Band gap and electron affinity of sheets that contain sulfur

The table lists the band gap and electron affinity of 16 sheets that contain sulfur, as calculated with PBE in GPAW 26.7.0.

| crystal | band gap (eV) | electron affinity (eV) |
|---|---|---|
| Ga2S3 | 0.57 | 6.0 |
| VS2 | 0.00 | 5.9 |
| Nb2WMoS8 | 0.00 | 5.8 |
| HfSn2S6 | 1.03 | 5.6 |
| Zr2PtSnS8 | 0.95 | 5.5 |
| ZrHf3S8 | 1.24 | 5.2 |
| ZrHf2S6 | 1.26 | 5.2 |
| BiAsS3 | 1.01 | 5.2 |
| Zr2Hf2Se5S3 | 0.67 | 5.1 |
| CrS2 | 0.94 | 4.9 |
| Ga2In4Se3S3 | 1.51 | 4.5 |
| MnFeP2S6 | 0.79 | 4.4 |
| Ga7InSe5S3 | 1.77 | 4.2 |
| Ge4SeS3 | 1.46 | 3.3 |
| PbSnS2 | 1.19 | 3.2 |
| Pb4SO3 | 1.52 | 2.7 |

A tendency is seen for the electron affinity to be smaller in crystals whose band gap is larger. HfSn2S6 does not follow this tendency. Compared with Zr2Hf2Se5S3, it has the larger band gap (1.03 eV against 0.67 eV), but the larger electron affinity (5.6 eV against 5.1 eV).

Ga2In4Se3S3 and Pb4SO3 have nearly the same band gap (1.51 eV and 1.52 eV), but their electron affinity differs clearly (4.5 eV and 2.7 eV). Ga2S3 has the largest electron affinity of the table, 6.0 eV, and Pb4SO3 the smallest, 2.7 eV.